## Crystals of space group Pm compared by Poisson's ratio, mean nearest-neighbour distance, shear modulus and transverse speed of sound

The table lists the Poisson's ratio, mean nearest-neighbour distance, shear modulus and transverse speed of sound of 9 crystals of space group Pm, calculated with PBEsol in the unnamed code.

```
crystal,Poisson's ratio,mean nearest-neighbour distance (Å),shear modulus (GPa),transverse speed of sound (km/s)
Al2Cu2SO3,0.3684,1.9458,40,2.856
MgZnBi4O12,0.2728,2.0850,49,2.516
NiPt3Si4,0.3158,2.3699,81,2.709
AlGa3As2P2,0.2508,2.3801,46,3.268
In4TeS3,0.2464,2.5730,19,1.861
Al3Ga2InSb6,0.2684,2.6641,28,2.377
Ge2TeSe,0.2249,2.6814,30,2.242
MgZnCd2Te4,0.3417,2.7133,15,1.664
Ba4Cl5F3,0.3615,2.7875,12,1.625
```

The mean nearest-neighbour distance tends to be smaller where the transverse speed of sound is higher. Compare AlGa3As2P2 and MgZnBi4O12: the transverse speed of sound is 3.268 km/s against 2.516 km/s, the mean nearest-neighbour distance 2.3801 Å against 2.0850 Å, so AlGa3As2P2 combines a higher transverse speed of sound with a mean nearest-neighbour distance that is larger. The mean nearest-neighbour distance is largest for Ba4Cl5F3 (2.7875 Å) and smallest for Al2Cu2SO3 (1.9458 Å).

Calculations of this kind do not show whether all of these crystals can be made, and some exist only on paper.